Crystals of space group Cm that contain germanium: calculated band gaps

The band gaps given here for 9 crystals of space group Cm that contain germanium were obtained by calculation, with PBE as the method and SIESTA 5.4.2 as the code. The structures used here were relaxed beforehand with PBEsol, a separate method from the one used for the properties. While the other values are calculated, the mean atomic mass is simply obtained from the chemical formula.

```
crystal    mean atomic mass (u)  band gap (eV)
Ge4Te2SeS                    82          0.267
W3Si5Ge                      85          0.000
Si5GeSnC5                    33          0.000
Ta5Nb5Ge6                   113          0.000
Ga2SiGeO7                    32          3.018
In2SiGeO7                    40          2.462
Si3Ge2Sn                     58          0.261
HfGe5N4O6                    43          1.414
Al2SiGeO7                    24          3.581
```

With one element stepping down its group through Al2SiGeO7 3.581 eV, Ga2SiGeO7 3.018 eV, In2SiGeO7 2.462 eV, the band gap falls from each member to the next. Across the table, crystals with a higher mean atomic mass mostly have a smaller band gap, although the link is not strict. One exception is Ge4Te2SeS compared with Si5GeSnC5. Although the mean atomic mass of Ge4Te2SeS is higher, at 82 u against 33 u, its band gap of 0.267 eV is larger than the 0.000 eV of Si5GeSnC5. For the 4 entries that contain oxygen, the band gap averages 2.619 eV, compared with 0.106 eV for all other entries.